## Band gaps for crystals of three elements

We calculated the band gaps of 8 crystals of three elements with HSE06, using VASP, and the results are listed below. Before running these calculations, we relaxed all structures with PBEsol. Unlike the other columns, the mean atomic mass is taken from the formula and not from the calculations.

```
crystal    structure  band gap (eV)  mean atomic mass (u)
TlNi3Te3      P6_3/m           0.00                   109
Si4Ge5Sn3       P3m1           0.00                    69
Hf2GeO6        P-3m1           3.60                    58
GeSb2Te4       I-4m2           0.00                   118
WTeO6         P4/mbm           1.87                    51
WMoO6           Cmm2           2.20                    47
HgCdSe2        P-4m2           0.68                   118
Sr3SeS2        P-3m1           3.14                    68
```

Compare Si4Ge5Sn3 and Sr3SeS2. Their mean atomic mass is close (69 u versus 68 u), while their band gap is not (0.00 eV versus 3.14 eV). If you compare pairs of crystals, the one with the higher mean atomic mass mostly has the smaller band gap. Not every pair follows this. For Hf2GeO6 the mean atomic mass is 58 u and the band gap is 3.60 eV. For WMoO6 they are 47 u and 2.20 eV. So the higher mean atomic mass here comes with the larger band gap. Another exception is HgCdSe2: it has a higher mean atomic mass than Si4Ge5Sn3 (118 u versus 69 u), but its band gap is larger (0.68 eV versus 0.00 eV).